### Calculated electron affinity, band gap and ionisation energy for single layers that contain chlorine

I ran r2SCAN calculations in GPAW 26.7.0 on 11 single layers that contain chlorine, and the table below collects their electron affinity, band gap and ionisation energy. All calculations start from structures relaxed with PBEsol.

| crystal | electron affinity (eV) | band gap (eV) | ionisation energy (eV) |
|---|---|---|---|
| GaCl3 | 3.8 | 4.50 | 8.30 |
| ZnSnCl6 | 4.6 | 3.63 | 8.27 |
| ZrHfP2ICl | 4.4 | 1.36 | 5.80 |
| TiCdBr3Cl3 | 5.6 | 1.98 | 7.60 |
| ZnCdCl4 | 3.3 | 4.90 | 8.17 |
| ZnPbCl6 | 6.2 | 2.14 | 8.33 |
| ZnSiCl6 | 3.5 | 4.40 | 7.87 |
| GaClO | 6.7 | 1.75 | 8.42 |
| TiCl3 | 5.2 | 0.34 | 5.50 |
| MgCdCl4 | 3.3 | 5.01 | 8.27 |
| ZnGeCl6 | 5.0 | 3.06 | 8.04 |

The electron affinity and the band gap tend to move in opposite directions in this table. ZnPbCl6 and ZrHfP2ICl do not fit the tendency. With 6.2 eV against 4.4 eV, ZnPbCl6 has the larger electron affinity, while its band gap of 2.14 eV is larger than the 1.36 eV of ZrHfP2ICl.